We calculated the density, volume per atom and formation energy of 11 crystals that contain bismuth with r2SCAN in the unnamed plane-wave code. The results are collected in the table below. The column with the mean atomic mass was not calculated. It is obtained from the formula of each crystal.

| crystal | density (g/cm³) | volume per atom (Å³) | mean atomic mass (u) | formation energy (eV/atom) |
|---|---|---|---|---|
| AlBiO3 (I4/mcm) | 8.81 | 10.70 | 56.8 | -2.2251 |
| LuAl2BiO6 (P4/mmm) | 8.70 | 10.19 | 53.4 | -2.7885 |
| CuBiO2 (P4mm) | 8.67 | 14.59 | 76.1 | -0.7607 |
| LiAgBi2O6 (R3) | 7.63 | 13.69 | 62.9 | -0.9660 |
| ZnSiBi2 (I-42d) | 6.94 | 30.59 | 127.9 | 0.1967 |
| BaNaSnBiO6 (F-43m) | 6.89 | 14.07 | 58.4 | -1.7846 |
| Sr2TaBiO6 (Pmm2) | 6.54 | 16.79 | 66.1 | -2.6154 |
| Ga4Bi2AsP (Cm) | 6.29 | 26.51 | 100.3 | -0.1496 |
| AlGaBiAs (P3m1) | 5.79 | 27.27 | 95.2 | -0.2025 |
| Li2In4Bi2Se3S (C2) | 5.47 | 29.37 | 96.7 | -0.6660 |
| Ca4Bi2O (I4/mmm) | 5.33 | 26.45 | 84.9 | -1.7320 |

Among these crystals, the volume per atom ranges from 10.19 Å³ for LuAl2BiO6 to 30.59 Å³ for ZnSiBi2. Crystals with a higher mean atomic mass mostly have a larger volume per atom as well. This is a tendency, not a strict rule. The tendency does not hold for CuBiO2 and Sr2TaBiO6. For CuBiO2, the mean atomic mass is 76.1 u and the volume per atom is 14.59 Å³. For Sr2TaBiO6, they are 66.1 u and 16.79 Å³. So CuBiO2 has the higher mean atomic mass but the smaller volume per atom. The 7 crystals that contain oxygen have a mean volume per atom of 15.21 Å³. The mean for the other crystals is 28.44 Å³. Keep in mind that a calculated crystal is not necessarily one that can be made. Some of the crystals here exist only on paper.